Here we collect calculated formation energy, volume per atom and net spin moment per atom outside the frozen 4f shells for 10 crystals of three elements. The calculations used PBE and were run in VASP. Unlike the other columns, the mean atomic mass follows from the chemical formula and needs no calculation.

| crystal | formation energy (eV/atom) | volume per atom (Å³) | net moment per atom, without frozen 4f (μB) | mean atomic mass (u) |
|---|---|---|---|---|
| Er2Mn17Fe4 (I4/mmm) | 0.24 | 13.1 | 0.7 | 64.86 |
| Pr5Cr2Sb (I4/mcm) | -0.04 | 29.2 | 0.7 | 116.29 |
| Tb10Cd3Co (P6_3/mmc) | -0.21 | 28.1 | 0.0 | 141.82 |
| DyV2Ni10 (Immm) | -0.21 | 12.3 | 0.0 | 65.49 |
| Er2MnGa10 (I4/mmm) | -0.26 | 19.2 | 0.2 | 83.59 |
| Pr2Ni6Pt3 (R-3c) | -0.32 | 16.4 | 0.0 | 110.84 |
| Pr3Fe4Ge4 (I-42m) | -0.44 | 18.7 | 0.0 | 85.15 |
| Ho2NiB10 (Pbam) | -0.50 | 9.7 | 0.0 | 38.20 |
| Pr4Ni7Si6 (Im-3m) | -0.56 | 17.0 | 0.0 | 67.24 |
| Nd2Fe12P7 (P-6) | -0.67 | 12.4 | 0.0 | 55.97 |

The mean atomic mass and the volume per atom tend to go together in this table: a higher mean atomic mass usually comes with a larger volume per atom. Compare Pr2Ni6Pt3 with Er2MnGa10. Although Pr2Ni6Pt3 has the higher mean atomic mass (110.84 u versus 83.59 u), its volume per atom of 16.4 Å³ is smaller than the 19.2 Å³ of Er2MnGa10. If we separate out the 4 crystals that contain nickel, their mean volume per atom comes to 13.8 Å³, against 20.1 Å³ for the rest. Of all the crystals listed, Pr5Cr2Sb has the largest volume per atom, at 29.2 Å³. The smallest value belongs to Ho2NiB10, at 9.7 Å³.